# Maximum gap near the Fermi level and maximum atomic spin moment of point defects in crystals that contain aluminium

I calculated the maximum gap near the Fermi level and maximum atomic spin moment of 9 point defects in crystals that contain aluminium with mBJ, using VASP, and the table lists the results. The structures used here had been relaxed beforehand with PBEsol, not with the method of the calculations themselves.

```
crystal   crystal structure                                                                defect  max. gap near the Fermi level (eV)  max. spin moment of an atom (μB)
Al2SbP                P-4m2                                   Al-on-Sb antisite, cell of 32 atoms                               0.341                             0.151
Al2AsP                  R3m  Ge-doped, −1.2% biaxial strain in the (0001) plane, cell of 28 atoms                               1.683                             0.154
YAlO3                  R-3c                                                                25% Cd                               5.766                             0.162
AlN                wurtzite                                            Sn-doped, cell of 48 atoms                               3.794                             0.175
Al2BP3                I-4m2                                      P interstitial, cell of 31 atoms                               0.533                             0.252
AlBO3                  R-3c                                            Ge-doped, cell of 40 atoms                               4.080                             0.465
AlBN2                    Pm                                      N interstitial, cell of 33 atoms                               1.588                             0.470
Y2ScAlN4              P-42m                                          Sc vacancy, cell of 31 atoms                               0.890                             0.480
LuAl3O6                  R3                                          Lu vacancy, cell of 39 atoms                               4.817                             0.704
```

No crystal here exceeds the maximum atomic spin moment of the Lu vacancy in LuAl3O6, which is 0.704 μB, and none falls below that of the Al-on-Sb antisite in Al2SbP, which is 0.151 μB. The maximum atomic spin moment does not follow the maximum gap near the Fermi level in any clear way here. Taking only the 3 crystals that contain phosphorus, I get a mean maximum atomic spin moment of 0.186 μB. For the rest the mean is 0.409 μB.